Calculated formation energy and net spin moment per atom of crystals of space group P-6m2

The table lists the formation energy and net spin moment per atom of 9 crystals of space group P-6m2, calculated with PBEsol in VASP. The mean atomic mass is not a result of the calculations but follows from the formula.

```
crystal,mean atomic mass (u),formation energy (eV/atom),net moment per atom (μB)
CoRh,80.92,0.077,0.951
EuAl9CoPd,46.68,-0.403,0.601
Eu2CuAgP2,89.55,-0.876,2.336
Eu2CuAgSb2,119.81,-0.738,2.329
Eu2CuAgAs2,104.20,-0.830,2.333
Co12PdIr3,86.89,0.088,1.240
ScAlFe4N2,40.42,-0.139,0.222
YFeNi3Pt,85.99,-0.334,0.642
TiPd6Si3Ge3,76.04,-0.378,0.063
```

No crystal in the table exceeds the net spin moment per atom of Eu2CuAgP2 (2.336 μB), and none falls below that of TiPd6Si3Ge3 (0.063 μB). Where the net spin moment per atom is larger, the mean atomic mass is mostly higher too. An exception is Eu2CuAgP2: its net spin moment per atom is larger than that of Eu2CuAgSb2 (2.336 μB against 2.329 μB), yet its mean atomic mass is lower (89.55 u against 119.81 u).